For 10 crystals that contain aluminium, MACE calculations at the MACE-MPA-0 level give the longitudinal speed of sound and formation energy shown below.

| crystal | longitudinal speed of sound (km/s) | formation energy (eV/atom) |
|---|---|---|
| Al2GaInO6 (R3) | 7.6 | −2.4758 |
| AlGaAg2O4 (P-3m1) | 5.9 | −1.7275 |
| YScAl2N4 (Pm) | 7.5 | −1.4524 |
| Al3AsP2 (I-4m2) | 7.3 | −0.5836 |
| TaAlFe2 (Heusler) | 6.4 | −0.4187 |
| Al2CoNi (P2/m) | 6.2 | −0.3340 |
| AlCoGe (Imma) | 5.5 | −0.2746 |
| Al5CoNi (Cm) | 6.0 | −0.2336 |
| Al2In4Sb3P3 (P3m1) | 4.3 | −0.1763 |
| V2Zn3Al3 (C222) | 5.7 | −0.1149 |

The longitudinal speed of sound is mostly lower where the formation energy is higher. Against this tendency, the formation energy of TaAlFe2 exceeds that of AlGaAg2O4 (−0.4187 eV/atom against −1.7275 eV/atom), while its longitudinal speed of sound is higher: 6.4 km/s against 5.9 km/s.